### Values of distance to the site's neighbours, substitution energy and change in volume per atom in point defects in crystals that contain tin

Below are 14 point defects in crystals that contain tin with their distance to the site's neighbours, substitution energy and change in volume per atom, each calculated with PET-OMAD-S using UPET.

<table>
<tr><th>crystal</th><th>crystal structure</th><th>defect</th><th>mean distance to neighbours (Å)</th><th>substitution energy (eV)</th><th>change in volume (%)</th></tr>
<tr><td>Si5SnC6</td><td>P3m1</td><td>N-doped, cell of 48 atoms</td><td>1.9512</td><td>-1.2</td><td>-0.268</td></tr>
<tr><td>Si4SnC5</td><td>P3m1</td><td>N-doped, cell of 40 atoms</td><td>1.9525</td><td>-1.3</td><td>-0.433</td></tr>
<tr><td>Si3GeSnC3</td><td>P3m1</td><td>In-doped, cell of 32 atoms</td><td>2.2054</td><td>0.6</td><td>2.539</td></tr>
<tr><td>MgSnAs2</td><td>R3m</td><td>Cu-doped, cell of 28 atoms</td><td>2.3565</td><td>1.4</td><td>-2.315</td></tr>
<tr><td>Si3Ge2Sn</td><td>P3m1</td><td>P-doped, cell of 36 atoms</td><td>2.4441</td><td>0.4</td><td>-0.377</td></tr>
<tr><td>Ge4Sn</td><td>R3m</td><td>As-doped, cell of 30 atoms</td><td>2.4962</td><td>0.1</td><td>-0.992</td></tr>
<tr><td>Si5Sn3</td><td>P3m1</td><td>Ga-doped, cell of 32 atoms</td><td>2.5022</td><td>0.1</td><td>0.169</td></tr>
<tr><td>CaRu4Sn6</td><td>I-42m</td><td>Bi-doped, cell of 33 atoms</td><td>2.6810</td><td>0.6</td><td>0.496</td></tr>
<tr><td>Si3GeSn</td><td>Cm</td><td>Bi-doped, cell of 30 atoms</td><td>2.6823</td><td>0.9</td><td>0.995</td></tr>
<tr><td>SiGeSn2</td><td>P3m1</td><td>In-doped, cell of 32 atoms</td><td>2.6969</td><td>0.5</td><td>1.123</td></tr>
<tr><td>Au5Sn</td><td>R32</td><td>Sc-doped, cell of 24 atoms</td><td>2.8792</td><td>-2.3</td><td>-0.785</td></tr>
<tr><td>HfSnTe2S2</td><td>Imma</td><td>Sb-doped, cell of 24 atoms</td><td>2.9514</td><td>1.2</td><td>-1.137</td></tr>
<tr><td>SnSb</td><td>rock salt</td><td>Mg-doped, cell of 32 atoms</td><td>3.0166</td><td>-0.2</td><td>-0.545</td></tr>
<tr><td>Ba5Ga5Sn</td><td>P-6m2</td><td>Sr-doped, cell of 33 atoms</td><td>3.4967</td><td>0.0</td><td>-0.697</td></tr>
</table>

The change in volume per atom and the substitution energy show no clear relation in this table. Cu-doped MgSnAs2 shows the highest substitution energy in the table, at 1.4 eV, while Sc-doped Au5Sn shows the lowest substitution energy, at -2.3 eV. These energies describe neutral defects. The pure elements serve as the source and sink for exchanged atoms.